Films that contain oxygen: electron affinity, ionisation energy and band gap

Using BLYP in VASP, electron affinity, ionisation energy and band gap were calculated for 7 films that contain oxygen, and the table gives the results. The crystal structures were relaxed beforehand with another method, PBE.

\begin{tabular}{lrrrrr}
\hline
crystal & crystal structure & film & electron affinity (eV) & ionisation energy (eV) & band gap (eV) \\
\hline
SiO2(100) & P4\_12\_12 & 7.6 Å & 2.23 & 7.942 & 5.710 \\
CO2(001) & P4\_12\_12 & 12.7 Å & 3.49 & 9.099 & 5.612 \\
ZrO2(100) & Pca2\_1 & 10.6 Å & 3.21 & 6.952 & 3.742 \\
AgReO4(001) & I4\_1/a & 8.7 Å & 5.01 & 7.375 & 2.364 \\
MgZnO2(11-20) & P3m1 & 6.6 Å & 3.43 & 5.699 & 2.266 \\
HfGeO4(100) & Cmmm & 6.6 Å & 6.29 & 7.882 & 1.597 \\
In2Ge2O7(110) & C2/m & 15.9 Å & 5.80 & 7.256 & 1.458 \\
\hline
\end{tabular}

The electron affinity and the band gap tend to move in opposite directions: a crystal whose electron affinity is larger usually has a smaller band gap. Compare CO2(001) with ZrO2(100): CO2(001) has the larger electron affinity, 3.49 eV against 3.21 eV, and still its band gap (5.612 eV) is larger than that of ZrO2(100) (3.742 eV).